Formation energy and mean nearest-neighbour distance of crystals that contain tungsten

Calculations with PBEsol in VASP give the formation energy and mean nearest-neighbour distance for the 15 crystals that contain tungsten in the table below. Unlike the other columns, the mean atomic mass needs no calculation of this kind, since the formula alone fixes it.

<table>
<tr><th>crystal</th><th>structure</th><th>mean atomic mass (u)</th><th>formation energy (eV/atom)</th><th>mean nearest-neighbour distance (Å)</th></tr>
<tr><td>AlWO4</td><td>C2/m</td><td>45.8</td><td>-2.58</td><td>1.90</td></tr>
<tr><td>WSiC2</td><td>Pmn2_1</td><td>59.0</td><td>0.33</td><td>1.91</td></tr>
<tr><td>VWO4</td><td>P2_1</td><td>49.8</td><td>-2.26</td><td>1.92</td></tr>
<tr><td>Zn3WN4</td><td>Pmn2_1</td><td>54.5</td><td>-0.34</td><td>1.93</td></tr>
<tr><td>VW3CN3</td><td>Cm</td><td>82.1</td><td>-0.38</td><td>1.97</td></tr>
<tr><td>ZrVWC2</td><td>R3m</td><td>70.0</td><td>-0.43</td><td>2.12</td></tr>
<tr><td>RuWN2</td><td>P6_3/mmc</td><td>78.2</td><td>-0.06</td><td>2.13</td></tr>
<tr><td>WSe3</td><td>P-1</td><td>105.2</td><td>-0.07</td><td>2.40</td></tr>
<tr><td>WSe3</td><td>C2/m</td><td>105.2</td><td>-0.07</td><td>2.47</td></tr>
<tr><td>CoPtW8Si2</td><td>P422</td><td>148.4</td><td>-0.11</td><td>2.50</td></tr>
<tr><td>HfW2Si6</td><td>C2/m</td><td>79.4</td><td>-0.45</td><td>2.62</td></tr>
<tr><td>Ru3W</td><td>R-3m</td><td>121.8</td><td>0.42</td><td>2.64</td></tr>
<tr><td>TaW2Mo2</td><td>Cm</td><td>148.1</td><td>-0.09</td><td>2.73</td></tr>
<tr><td>Ta3W4</td><td>C2/m</td><td>182.6</td><td>-0.08</td><td>2.76</td></tr>
<tr><td>Hf6Ga2W</td><td>P-62m</td><td>154.9</td><td>-0.21</td><td>2.79</td></tr>
</table>

The mean nearest-neighbour distance ranges from 1.90 Å for AlWO4 up to 2.79 Å for Hf6Ga2W. As a rule of thumb, a higher mean atomic mass goes with a larger mean nearest-neighbour distance in this table, with some exceptions.

One exception: WSe3 (P-1) has a higher mean atomic mass than HfW2Si6 (105.2 u against 79.4 u), while its mean nearest-neighbour distance is smaller (2.40 Å against 2.62 Å). The same kind of exception appears with VW3CN3 and RuWN2. Here VW3CN3 is the one with the higher mean atomic mass, 82.1 u as opposed to 78.2 u, yet the mean nearest-neighbour distance of VW3CN3, 1.97 Å, is smaller than the 2.13 Å found for RuWN2. The mean atomic mass hardly differs between RuWN2 (78.2 u) and HfW2Si6 (79.4 u). Their mean nearest-neighbour distances, however, are quite different, 2.13 Å against 2.62 Å.